Films that contain germanium: ionisation energy, minimum direct gap and mean nearest-neighbour distance

For 13 films that contain germanium, I calculated the ionisation energy, minimum direct gap and mean nearest-neighbour distance with HSE06 in the unnamed plane-wave code. The results are in the table below.

| crystal | crystal structure | film | ionisation energy (eV) | minimum direct gap (eV) | mean nearest-neighbour distance (Å) |
|---|---|---|---|---|---|
| GeSn4Te5(100) | I4 | 19.7 Å | 4.58 | 1.03 | 2.91 |
| In2GeTe(110) | I-42d | 9.0 Å | 4.92 | 1.32 | 2.69 |
| MgAg2GeTe4(100) | I-42m | 9.5 Å | 5.66 | 0.96 | 2.63 |
| Zn2GeSnAs4(100) | I-4 | 14.4 Å | 5.36 | 1.06 | 2.46 |
| Cu2GeSe2S(100) | Cmc2_1 | 17.3 Å | 5.47 | 1.36 | 2.30 |
| CdGeN2(010) | Pna2_1 | 6.9 Å | 6.28 | 2.41 | 1.90 |
| MgGeO3(10-11) | R-3 | 16.4 Å | 7.04 | 4.35 | 1.87 |
| ZrGe2O6(10-11) | P-31m | 12.4 Å | 8.24 | 5.09 | 1.86 |
| SrGeF6(110) | Fm-3m | 5.9 Å | 10.12 | 7.55 | 1.86 |
| ZnGeO3(100) | Pnma | 5.1 Å | 7.31 | 3.26 | 1.85 |
| Ca2Ge3O8(110) | C2/m | 5.1 Å | 8.04 | 4.92 | 1.83 |
| GeO2(101) | P4_12_12 | 4.1 Å | 9.55 | 5.56 | 1.76 |
| GeN2(001) | Pa-3 | 4.7 Å | 5.65 | 3.06 | 1.60 |

There is a general tendency for the minimum direct gap to be larger where the ionisation energy is higher. For MgAg2GeTe4(100) and In2GeTe(110) the tendency is reversed. The ionisation energy is 5.66 eV for MgAg2GeTe4(100) and 4.92 eV for In2GeTe(110), while the minimum direct gap is 0.96 eV and 1.32 eV, so that the minimum direct gap of MgAg2GeTe4(100) is smaller despite its higher ionisation energy. The mean ionisation energy is 5.05 eV for the 3 crystals that contain tellurium, against 7.31 eV for the rest.